Results for films with (010) faces: electron affinity, band gap and ionisation energy

Listed below are 10 films with (010) faces together with their electron affinity, band gap and ionisation energy. These quantities were computed with PBEsol, and the calculations were run in GPAW 26.7.0.

| crystal | crystal structure | film | electron affinity (eV) | band gap (eV) | ionisation energy (eV) |
|---|---|---|---|---|---|
| CaZnF4(010) | Cmmm | 10.6 Å | 3.3 | 4.3 | 7.5 |
| TiO2(010) | P2_1/c | 4.9 Å | 3.8 | 2.9 | 6.7 |
| LiC(010) | Immm | 9.6 Å | 3.4 | 2.8 | 6.2 |
| MgZn3SeS3(010) | Cm | 7.8 Å | 3.5 | 2.6 | 6.2 |
| Cd3HgTe4(010) | Cm | 9.2 Å | 3.9 | 1.4 | 5.3 |
| GeSnO4(010) | – | 7 Å, O at the surface | 6.4 | 1.1 | 7.5 |
| AlInAsP(010) | Pm | 14.3 Å | 4.4 | 0.8 | 5.2 |
| PdSeS(010) | Pca2_1 | 5.9 Å | 4.5 | 0.8 | 5.3 |
| CdAs(010) | – | 8 Å, As at the surface | 4.0 | 0.7 | 4.6 |
| Al5As4P(010) | Cm | 6.0 Å | 5.2 | 0.3 | 5.4 |

- Of all the entries, GeSnO4(010) shows the largest electron affinity (6.4 eV), while CaZnF4(010) shows the smallest electron affinity (3.3 eV).
- As a rule, though with some deviations, the crystals whose electron affinity is larger are those whose band gap is smaller.
- GeSnO4(010) and CdAs(010) do not follow the tendency. The electron affinity is 6.4 eV for GeSnO4(010) and 4.0 eV for CdAs(010), so larger for GeSnO4(010), while the band gap of GeSnO4(010) (1.1 eV) is larger than that of CdAs(010) (0.7 eV).